# Density and mean nearest-neighbour distance across crystals of space group I-4m2

This table holds calculated values of density and mean nearest-neighbour distance for 6 crystals of space group I-4m2. The calculations used PBEsol and were run in SIESTA 5.4.2. The mean atomic mass is not a result of the calculations. It follows directly from the formula.

| crystal | density (g/cm³) | mean nearest-neighbour distance (Å) | mean atomic mass (u) |
|---|---|---|---|
| NbWMo2Si8 | 7.0 | 2.62 | 57.78 |
| WSi2SnO8 | 6.2 | 1.73 | 40.56 |
| GeBi2S4 | 6.0 | 2.73 | 88.40 |
| GaIn2Sb3 | 5.6 | 2.76 | 110.77 |
| AlGa2AsP2 | 3.9 | 2.40 | 50.55 |
| ZrTiS4 | 3.5 | 2.43 | 44.56 |

The mean nearest-neighbour distance spans from 1.73 Å for WSi2SnO8 to 2.76 Å for GaIn2Sb3. The mean nearest-neighbour distance and the mean atomic mass tend to move together. Where the mean nearest-neighbour distance is larger, the mean atomic mass is mostly higher too. ZrTiS4 and AlGa2AsP2 go against this tendency. ZrTiS4 has the larger mean nearest-neighbour distance (2.43 Å against 2.40 Å), yet its mean atomic mass, 44.56 u, is lower than that of AlGa2AsP2, 50.55 u.